**Elastic constant C33 and maximum zone-centre phonon frequency without LO shift across crystals of three elements, as calculated**

For 9 crystals of three elements, the elastic constant C33 and maximum zone-centre phonon frequency without LO shift were calculated with MACE-MPA-0 in MACE 0.3.16, and the table gathers the results.

| crystal | structure | C33 (GPa) | max. phonon at Γ, no LO shift (cm⁻¹) |
|---|---|---|---|
| In2Ni2Au | P3m1 | 205 | 204 |
| Co2Ni3Si10 | R-3m | 284 | 355 |
| Hf3Bi2S3 | P-62m | 61 | 277 |
| AlFeCo2 | P4/mmm | 260 | 307 |
| GaIn4Sb5 | I-4m2 | 58 | 186 |
| TaGaN2 | P3m1 | 224 | 601 |
| Be3PbO4 | P-62c | 246 | 880 |
| Zr2V3Ni | R-3m | 197 | 190 |
| TiAlPt2 | P4/mmm | 339 | 294 |

As a rule, though not without exceptions, the maximum zone-centre phonon frequency without LO shift is higher where the elastic constant C33 is higher. The rule does not hold for every pair. TiAlPt2 has a higher elastic constant C33 than TaGaN2 (339 GPa against 224 GPa), yet a lower maximum zone-centre phonon frequency without LO shift (294 cm⁻¹ against 601 cm⁻¹). The same holds for Co2Ni3Si10 compared with Be3PbO4. Although Co2Ni3Si10 has a higher elastic constant C33 (284 GPa versus 246 GPa), its maximum zone-centre phonon frequency without LO shift of 355 cm⁻¹ is lower than the value of 880 cm⁻¹ for Be3PbO4. Across the table, elastic constants C33 run from 58 GPa for GaIn4Sb5 to 339 GPa for TiAlPt2.